Table of shear modulus and bulk modulus for crystals that contain zirconium

The table below lists the calculated shear modulus and bulk modulus of 14 crystals that contain zirconium, obtained with PET-OMAD-S in UPET 0.3.1. Unlike the other columns, the mean atomic mass comes from the chemical formula, not from the calculations.

| crystal | structure | mean atomic mass (u) | shear modulus (GPa) | bulk modulus (GPa) |
|---|---|---|---|---|
| Zr3SnC4 | P-43m | 55.05 | 39.64 | 143 |
| ZrTiN2 | P4/mmm | 41.78 | 145.34 | 256 |
| Zr3Si3N8 | P-6 | 33.57 | 29.12 | 116 |
| Zr2Nb4C3 | P-3m1 | 65.57 | 56.55 | 162 |
| ZrBe | C2/m | 50.12 | 47.99 | 97 |
| ZrRuSb | half-Heusler | 104.68 | 24.72 | 131 |
| Zr3Mo3Si2 | R32 | 77.21 | 79.68 | 164 |
| ZrTi2N3 | Immm | 38.16 | 139.99 | 258 |
| ZrTi3Ni4Sn4 | P-43m | 78.70 | 69.19 | 128 |
| ZrPt3 | Cu3Au type | 169.12 | 105.94 | 219 |
| ZrPdSi2 | Pmn2_1 | 63.45 | 56.72 | 151 |
| ZrTa2B6 | R-3m | 57.55 | 195.75 | 258 |
| ZrHf4N5 | R-3m | 87.52 | 152.55 | 259 |
| ZrTi2B6 | R-3m | 27.98 | 222.58 | 230 |

Of all entries, ZrTi2B6 shows the highest shear modulus (222.58 GPa), while ZrRuSb shows the lowest (24.72 GPa). As a rule, though not without exceptions, a higher shear modulus goes together with a higher bulk modulus in this table. Compare ZrBe with ZrRuSb. With 47.99 GPa against 24.72 GPa, ZrBe has the higher shear modulus, and still its bulk modulus is lower: 97 GPa against 131 GPa. Averaged over the 4 crystals that contain titanium, the shear modulus comes to 144.28 GPa, compared with 78.87 GPa for the rest.